Elastic constant C11, minimum optical phonon frequency and density computed for crystals of space group P4mm

This file covers 10 crystals of space group P4mm. Their elastic constant C11, minimum optical phonon frequency and density are results of calculations with PET-OMat-S in UPET, not measured values.

```
crystal      C11 (GPa)  min. optical phonon at Γ (cm⁻¹)  density (g/cm³)
TiNiRuW            288                            136.6             11.4
Ti2CuRh            185                            144.2              7.4
TiTaW2             300                            106.0             14.8
MnNi3Pt4           256                             85.3             15.4
Ti2Ta2Al5Ni        249                             55.4              6.9
TaAlCoPt           338                             93.7             13.6
Fe2CoNi2Pt5        309                             43.0             15.4
CoNi2PtSi8         216                             73.6              5.9
BaV2C2             177                             27.5              4.8
Ag2PtIr3           390                             60.1             17.5
```

The density and the elastic constant C11 broadly increase together: where the density is higher, the elastic constant C11 is usually higher. MnNi3Pt4 and TaAlCoPt run against the tendency: with a density of 15.4 g/cm³ against 13.6 g/cm³, MnNi3Pt4 has the higher density, whereas its elastic constant C11, 256 GPa against 338 GPa, is lower.